This table holds density of states near the Fermi level, mean nearest-neighbour distance and Fermi velocity of 7 crystals of space group P3m1. Each value is a TPSS result from VASP 6.6.1.

```
crystal  DOS within 0.2 eV of the Fermi level (states/eV per atom)  mean nearest-neighbour distance (Å)  mean Fermi velocity (×10⁵ m/s)
TiMoGe                                                       0.705                                2.626                           2.311
NbMoN                                                        0.657                                2.142                           5.429
TiMoSi                                                       0.637                                2.547                           2.894
TaMoN                                                        0.634                                2.147                           5.515
TiMoC                                                        0.575                                2.119                           2.072
TaSiC2                                                       0.479                                1.961                           3.304
Si3C                                                         0.221                                2.027                           5.136
```

Of all entries, TiMoGe shows the largest mean nearest-neighbour distance (2.626 Å) and TaSiC2 the smallest (1.961 Å). Density of states near the Fermi level and mean nearest-neighbour distance tend to rise together. A higher density of states near the Fermi level usually comes with a larger mean nearest-neighbour distance. NbMoN and TiMoSi go against this. NbMoN has the higher density of states near the Fermi level (0.657 states/eV per atom against 0.637 states/eV per atom), yet its mean nearest-neighbour distance is smaller: 2.142 Å against 2.547 Å. TiMoC 2.119 Å, TiMoSi 2.547 Å, TiMoGe 2.626 Å. Down the group, the mean nearest-neighbour distance rises at each step.